The formation energy and mean nearest-neighbour distance of crystals that contain bismuth

The table below holds 7 crystals that contain bismuth. Its columns give the formation energy and mean nearest-neighbour distance. The values come from calculations with PET-OMat-S in UPET.

| crystal | formation energy (eV/atom) | mean nearest-neighbour distance (Å) |
|---|---|---|
| Pt4BiSb7 (R3) | −0.42 | 2.715 |
| Cs3Bi (Fm-3m) | −0.32 | 4.125 |
| ThBi3 (Cu3Au type) | −0.30 | 3.519 |
| ZrInCuBi (P4/nmm) | −0.11 | 2.907 |
| Ge4Bi3SbTe10 (Pm) | −0.11 | 2.862 |
| Li6CoBi2 (P-62m) | −0.10 | 2.796 |
| Al3In2Bi5 (R3m) | 0.09 | 2.825 |

Of all crystals in the table, Al3In2Bi5 has the highest formation energy, at 0.09 eV/atom. The lowest formation energy belongs to Pt4BiSb7, at −0.42 eV/atom. In this table, knowing the formation energy of a crystal tells us little about its mean nearest-neighbour distance.